Values of substitution energy, change in volume per atom and distance to the site's neighbours in antimony-doped crystals

This table covers 8 antimony-doped crystals. Their substitution energy, change in volume per atom and distance to the site's neighbours were obtained from calculations with PBE in CP2K.

```
crystal   crystal structure                      defect  substitution energy (eV)  change in volume (%)  mean distance to neighbours (Å)
Si3Ge3N8                 Pm  Sb-doped, cell of 28 atoms                     4.407                 3.849                             2.07
Ba2MgWO6              Fm-3m  Sb-doped, cell of 40 atoms                     6.547                 3.849                             2.24
SiGe                  P-6m2  Sb-doped, cell of 32 atoms                     0.770                 2.190                             2.62
Si4Ge3Sn               P3m1  Sb-doped, cell of 32 atoms                     0.586                 2.315                             2.65
Ge3TeSeS                 Cm  Sb-doped, cell of 24 atoms                     1.191                 0.430                             2.78
SiGe4Sn3               P3m1  Sb-doped, cell of 32 atoms                    −0.090                 2.104                             2.79
In5As2P3                R3m  Sb-doped, cell of 30 atoms                     0.469                 1.460                             2.81
YPtBi          half-Heusler  Sb-doped, cell of 24 atoms                    −0.465                −0.679                             2.87
```

Of the entries, 4 contain silicon. Their change in volume per atom averages 2.615 %, against 1.265 % for the others. Crystals with a larger change in volume per atom generally have a smaller distance to the site's neighbours. Sb-doped Si4Ge3Sn has a larger change in volume per atom than Sb-doped SiGe (2.315 % against 2.190 %), yet its distance to the site's neighbours is larger, at 2.65 Å against 2.62 Å.